The following table covers 13 crystals of space group P4/mmm that contain sulfur. Their elastic constant C12, Young's modulus and elastic constant C13 are not measured values but results of MACE-MPA-0 calculations that I carried out with MACE.

```
crystal    C12 (GPa)  Young's modulus (GPa)  C13 (GPa)
MoSO6          172.8                    305       26.0
TiCdSO2         98.8                    146       29.6
EuSnSO2         96.4                    131       39.1
BaSnSO2         77.9                    117       26.9
Mg5ZnS6         34.7                    116       43.4
CaZrSO2         70.1                    105       33.5
Zn2Cd2SO3       71.2                     99       65.4
Mn5CdS          89.1                     98       49.2
GeSnSeS         65.5                     67       18.5
Ga2TeS          43.5                     67       30.8
CdHgS2          50.6                     65       52.5
Mg4As2S         27.0                     62       26.0
CdSnS2          51.3                     57       35.2
```

Across this set, the elastic constant C13 gives no reliable indication of the Young's modulus. The mean elastic constant C13 is 46.4 GPa for the 5 crystals that contain cadmium and 30.5 GPa for the others. At 65.4 GPa, the elastic constant C13 of Zn2Cd2SO3 is the highest in the set. The lowest elastic constant C13 belongs to GeSnSeS, with 18.5 GPa.